We consider here 9 crystals of space group P-4m2, whose formation energies were computed with PBEsol in GPAW and are listed in the table that follows. The mean atomic mass requires no calculation, being determined by the composition.

| crystal | formation energy (eV/atom) | mean atomic mass (u) |
|---|---|---|
| TaInO4 | −2.2911 | 59.96 |
| Al2Co2NiPt | 0.0333 | 70.93 |
| TiNb3Co8 | −0.2372 | 66.50 |
| V6NiSi | −0.3375 | 49.05 |
| Y2MnNiPb2 | −0.2985 | 117.64 |
| Al2GaIn3As6 | −0.2830 | 76.47 |
| HfTaO4 | −2.9388 | 70.57 |
| Ce2FeRuSi2 | −0.6569 | 82.22 |
| Zn4TeSeS2 | −0.6413 | 66.53 |

As far as these crystals are concerned, the formation energy and the mean atomic mass seem to vary independently. For the other crystals the mean formation energy is −1.1747 eV/atom, while for the 3 that contain nickel it is −0.2009 eV/atom. At 0.0333 eV/atom, the formation energy of Al2Co2NiPt is the highest in the table, whereas that of HfTaO4, at −2.9388 eV/atom, is the lowest.